### Worked example with films that contain magnesium and their electron affinity and band gap

For this exercise we took 7 films that contain magnesium and calculated their electron affinity and band gap with HSEsol, using VASP 6.6.1. The results are in the table. The structures used here came from an earlier relaxation with HSE06.

| crystal | crystal structure | film | electron affinity (eV) | band gap (eV) |
|---|---|---|---|---|
| MgS(11-20) | wurtzite | 18.1 Å | 2.79 | 4.4 |
| MgCN2(11-20) | P6_3/mmc | 4.9 Å | 1.82 | 3.9 |
| Mg2ZnCdO4(11-20) | P3m1 | 8.3 Å | 3.56 | 2.8 |
| MgSnPbSe3(11-20) | P3m1 | 4.1 Å | 3.04 | 2.5 |
| Mg2Zn2HgSe5(100) | I-4m2 | 8.3 Å | 3.92 | 2.2 |
| Mg6Se5S(010) | C2/m | 11.5 Å | 3.51 | 2.1 |
| Sr2MgSb2(010) | Cmc2_1 | 8.8 Å | 2.07 | 1.3 |

We looked for a trend between the band gap and the electron affinity and did not find one in this table. The 3 crystals that contain selenium had a mean electron affinity of 3.49 eV. For the other crystals the mean was 2.56 eV. The electron affinity was largest for Mg2Zn2HgSe5(100) at 3.92 eV and smallest for MgCN2(11-20) at 1.82 eV.